We calculated the mean nearest-neighbour distances of 17 crystals of three elements with r2SCAN in VASP and give the results in the table. Mean atomic masses are given for comparison. They follow from the formula and are not an output of the calculations.

| crystal | mean atomic mass (u) | mean nearest-neighbour distance (Å) |
|---|---|---|
| GeC2O6 (C222) | 21.41 | 1.418 |
| GeC2N4 (Pn-3m) | 21.81 | 1.283 |
| NbSi6C7 (R3m) | 24.68 | 1.904 |
| Al3InN4 (Pmmm) | 31.47 | 2.047 |
| ZrTiO4 (R-3m) | 33.85 | 2.098 |
| Al3GaP4 (Amm2) | 34.32 | 2.367 |
| Li6I3N (P-3m1) | 43.63 | 2.479 |
| Ti3TaSi8 (C222) | 45.77 | 2.530 |
| Ga2InN3 (P6_3mc) | 49.38 | 1.974 |
| Ti6AlSn (P-3m1) | 54.11 | 2.851 |
| BaSnO3 (I4/m) | 60.81 | 2.101 |
| TiPbN2 (P4/nmm) | 70.77 | 2.055 |
| NaBiS2 (R-3m) | 74.02 | 2.858 |
| HfTi3Se8 (C2/m) | 79.49 | 2.523 |
| Rb3TeF (Pm-3m) | 80.60 | 2.992 |
| Cu5PdSn6 (P-3m1) | 94.70 | 2.615 |
| InAu3O2 (Pmma) | 122.95 | 2.095 |

The mean atomic mass and the mean nearest-neighbour distance tend to go together. A higher mean atomic mass usually comes with a larger mean nearest-neighbour distance. InAu3O2 and Ti6AlSn go the other way. Although the mean atomic mass of InAu3O2 is higher (122.95 u versus 54.11 u), its mean nearest-neighbour distance of 2.095 Å is smaller than the 2.851 Å found for Ti6AlSn. The mean nearest-neighbour distance ranges from 1.283 Å for GeC2N4 up to 2.992 Å for Rb3TeF.